We report here the distance to the site's neighbours, change in volume per atom and substitution energy of 8 sulfur-doped crystals, each calculated with SevenNet-l3i5+D3(BJ) in SevenNet.

<table>
<tr><th>crystal</th><th>crystal structure</th><th>defect</th><th>mean distance to neighbours (Å)</th><th>change in volume (%)</th><th>substitution energy (eV)</th></tr>
<tr><td>Sc3Al2N5</td><td>R-3m</td><td>S-doped, cell of 40 atoms</td><td>2.3232</td><td>3.33</td><td>1.463</td></tr>
<tr><td>NaAgBr2</td><td>R-3m</td><td>S-doped, cell of 28 atoms</td><td>2.6803</td><td>-1.78</td><td>1.658</td></tr>
<tr><td>Bi2SeO2</td><td>I4/mmm</td><td>S-doped, cell of 25 atoms</td><td>3.5154</td><td>-0.87</td><td>-0.040</td></tr>
<tr><td>Ba2MgP2</td><td>Ibam</td><td>S-doped, cell of 30 atoms</td><td>2.6163</td><td>-0.20</td><td>-1.727</td></tr>
<tr><td>LiHF2</td><td>R-3m</td><td>S-doped, cell of 32 atoms</td><td>1.3494</td><td>6.76</td><td>5.633</td></tr>
<tr><td>LaBN2</td><td>P-1</td><td>S-doped, cell of 24 atoms</td><td>1.8469</td><td>3.17</td><td>0.188</td></tr>
<tr><td>Ga4In3As2P5</td><td>Cm</td><td>S-doped, cell of 28 atoms</td><td>2.5169</td><td>-0.31</td><td>-0.646</td></tr>
<tr><td>InAlN2</td><td>P3m1</td><td>S-doped, cell of 48 atoms</td><td>2.3996</td><td>2.45</td><td>-0.165</td></tr>
</table>

With few exceptions, the change in volume per atom is smaller where the distance to the site's neighbours is larger. Exceptions do occur. S-doped Sc3Al2N5 has a larger distance to the site's neighbours than S-doped LaBN2 (2.3232 Å against 1.8469 Å), yet its change in volume per atom is larger (3.33 % against 3.17 %). S-doped Bi2SeO2 shows the largest distance to the site's neighbours in the set, 3.5154 Å, and S-doped LiHF2 the smallest, 1.3494 Å.

Defect energies are reported for neutral defects, with atoms exchanged with the pure elements.